Films that contain sulfur, calculated electron affinity and band gap

For 6 films that contain sulfur, VASP 6.6.1 calculations at the RPBE level give the electron affinity and band gap shown below. Structural relaxation used a different method, PBEsol.

| crystal | crystal structure | film | electron affinity (eV) | band gap (eV) |
|---|---|---|---|---|
| Sr2MgB2S6(100) | C2/m | 14.5 Å | 2.8 | 1.61 |
| Pb6SeS5(010) | C2/m | 12.6 Å | 3.3 | 1.08 |
| Pb5Te2Se2S(11-20) | R3m | 8.8 Å | 3.5 | 1.08 |
| Ge2SeS(010) | Cm | 9.6 Å | 3.9 | 0.60 |
| In2TeS(100) | Pmn2_1 | 8.4 Å | 4.4 | 0.87 |
| In2S3(0001) | R-3c | 11.7 Å | 5.7 | 0.99 |

The largest electron affinity belongs to In2S3(0001) (5.7 eV), the smallest to Sr2MgB2S6(100) (2.8 eV). By and large, the crystals with the larger band gap are those with the smaller electron affinity. Against this tendency, the band gap of In2S3(0001) exceeds that of Ge2SeS(010) (0.99 eV against 0.60 eV), while its electron affinity is larger: 5.7 eV against 3.9 eV.